Maximum gap near the Fermi level and maximum atomic spin moment of point defects in crystals that contain lithium

The table lists the maximum gap near the Fermi level and maximum atomic spin moment of 16 point defects in crystals that contain lithium, calculated with HSE06@PBE in GPAW. The structures were relaxed beforehand with PBEsol, a different method.

| crystal | crystal structure | defect | max. gap near the Fermi level (eV) | max. spin moment of an atom (μB) |
|---|---|---|---|---|
| LiH | R-3m | H vacancy, −2.4% biaxial strain in the (111) plane, cell of 53 atoms | 2.068 | 0.025 |
| NaLiCl2 | P4/mmm | Cl vacancy (next to 4 Li and 2 Na), cell of 31 atoms | 4.806 | 0.021 |
| LiCl | Immm | Cl vacancy, +1.6% biaxial strain in the (110) plane, cell of 31 atoms | 4.644 | 0.014 |
| LiNbF6 | R-3 | Mo-doped, cell of 32 atoms | 4.446 | 0.812 |
| Li8HfO6 | R-3 | 8.33% N | 3.769 | 0.260 |
| Li7TaO6 | R3 | 16.7% N | 2.804 | 0.262 |
| Li2NbAgS4 | P-42m | 12.5% Br | 2.045 | 0.433 |
| LiTaO3 | R3c | 4.17% N | 2.259 | 0.261 |
| Li2TaNbO6 | R3 | W-doped, cell of 40 atoms | 4.178 | 0.581 |
| Na3LiI4 | P-43m | Cd-doped, cell of 32 atoms | 3.005 | 0.192 |
| NaLi4F5 | I4/mmm | Cd-doped, cell of 50 atoms | 6.190 | 0.243 |
| LiHS | Ama2 | Li vacancy, cell of 47 atoms | 2.578 | 0.251 |
| Li3SbS3 | R-3 | H interstitial, cell of 29 atoms | 1.128 | 0.269 |
| Li4GeO4 | Cmcm | Sb-doped, cell of 36 atoms | 2.790 | 0.160 |
| LiAlO2 | R-3m | N-doped, −0.75% biaxial strain in the (0001) plane, cell of 28 atoms | 5.560 | 0.245 |
| NaLiAsPN4 | I-4 | O-doped, cell of 32 atoms | 2.426 | 0.210 |

No clear trend connects maximum gap near the Fermi level with maximum atomic spin moment in this table. The maximum atomic spin moment averages 0.609 μB among the 3 crystals that contain niobium and 0.186 μB among the rest.